**Calculated density of states near the Fermi level, degree of spin polarisation near the Fermi level and maximum atomic spin moment of crystals that contain nickel**

For 12 crystals that contain nickel, the density of states near the Fermi level, degree of spin polarisation near the Fermi level and maximum atomic spin moment were computed with r2SCAN+rVV10. The program used was VASP 6.6.1. The table summarises the results. These calculations start from crystal structures that had been relaxed with PBE.

| crystal | DOS within 0.2 eV of the Fermi level (states/eV per atom) | degree of spin polarisation (%) | max. spin moment of an atom (μB) |
|---|---|---|---|
| MnZnNi2 (Pmmm) | 0.358 | 0.7 | 3.73 |
| CaNi3C (Pm-3m) | 0.470 | 14.1 | 0.58 |
| CdNiAg3Se4 (P-43m) | 0.574 | 20.1 | 0.98 |
| CdNiAu3Se4 (P-43m) | 0.525 | 22.4 | 0.90 |
| MnNi (P4/mmm) | 0.479 | 33.4 | 3.83 |
| LiNi3C (Pm-3m) | 0.599 | 47.4 | 0.28 |
| AlFeNi6 (P4/mmm) | 0.532 | 52.8 | 3.22 |
| Fe2CoNiB2 (Fmm2) | 0.560 | 56.9 | 2.41 |
| FeNi3 (Cu3Au type) | 0.597 | 57.8 | 3.19 |
| Ni3Au (Fm-3m) | 1.038 | 69.2 | 0.72 |
| CoNi2Cu (R3m) | 0.985 | 70.7 | 1.95 |
| FeNi (R-3m) | 0.913 | 71.2 | 2.87 |

There is a general tendency for the density of states near the Fermi level to be higher where the degree of spin polarisation near the Fermi level is higher. The tendency does not hold for every pair. Compare MnNi and CdNiAg3Se4: MnNi has the higher degree of spin polarisation near the Fermi level (33.4 % against 20.1 %), while its density of states near the Fermi level is lower (0.479 states/eV per atom against 0.574 states/eV per atom). The density of states near the Fermi level ranges from 0.358 states/eV per atom for MnZnNi2 to 1.038 states/eV per atom for Ni3Au.